Listed here are 12 crystals of space group P4/mmm with their Debye temperature and mean nearest-neighbour distance. All values were calculated with PET-OMAD-S in UPET.

| crystal | elastic Debye temperature (K) | mean nearest-neighbour distance (Å) |
|---|---|---|
| CsSnICl2 | 148 | 3.049 |
| Rb2BrCl | 154 | 3.354 |
| Ta3Nb | 159 | 2.840 |
| GaPt6As | 229 | 2.753 |
| MgCdTeSe | 255 | 2.886 |
| Ta2PtW | 265 | 2.780 |
| CuPt | 278 | 2.630 |
| Al4CuIr | 317 | 2.526 |
| Ca2CdSnS4 | 332 | 2.799 |
| WS2O | 416 | 2.113 |
| Al2RhRu | 511 | 2.563 |
| YSc2AlN4 | 800 | 2.093 |

There is a tendency for the Debye temperature to be lower where the mean nearest-neighbour distance is larger. One case against the tendency: Ca2CdSnS4, with a larger mean nearest-neighbour distance than GaPt6As (2.799 Å against 2.753 Å), has a Debye temperature of 332 K, which is higher than the 229 K of GaPt6As. WS2O and YSc2AlN4 have nearly the same mean nearest-neighbour distance (2.113 Å and 2.093 Å) but clearly different values of Debye temperature (416 K and 800 K).